Crystals that contain carbon: densities of states near the Fermi level

For 12 crystals that contain carbon, the densities of states near the Fermi level were obtained from PW91 calculations carried out with GPAW 26.7.0, and the results are collected in the following table. The atomic positions and cell shapes had been optimized beforehand with PBE. The mean atomic mass given in the table is derived from the composition rather than from the calculations.

```
crystal    structure  DOS within 0.2 eV of the Fermi level (states/eV per atom)  mean atomic mass (u)
HgPd3C         Pm-3m                                                       0.71                106.37
LuNi2P2C      I4/mmm                                                       0.51                 61.05
Co3HgC         Pm-3m                                                       1.10                 77.88
Ti3WCN3         P3m1                                                       0.65                 47.68
Ni3HgC         Pm-3m                                                       0.80                 77.74
ZrTiC2          Pmmn                                                       0.15                 40.78
NbVCN           P3m1                                                       0.53                 42.47
Si2Ge2SnC       P3m1                                                       0.27                 55.36
Ta4C5           I4/m                                                       0.38                 87.09
ZrWC            P3m1                                                       0.52                 95.69
Hf2Ta2CN3      P-6m2                                                       0.33                 96.61
Si2Pb3C3        Amm2                                                       0.42                 89.23
```

The values of the density of states near the Fermi level and the mean atomic mass vary independently of each other in this table, as far as can be seen. With densities of states near the Fermi level of 0.53 states/eV per atom and 0.52 states/eV per atom, NbVCN and ZrWC are almost alike in this respect, whereas their mean atomic masses, 42.47 u and 95.69 u, are clearly apart.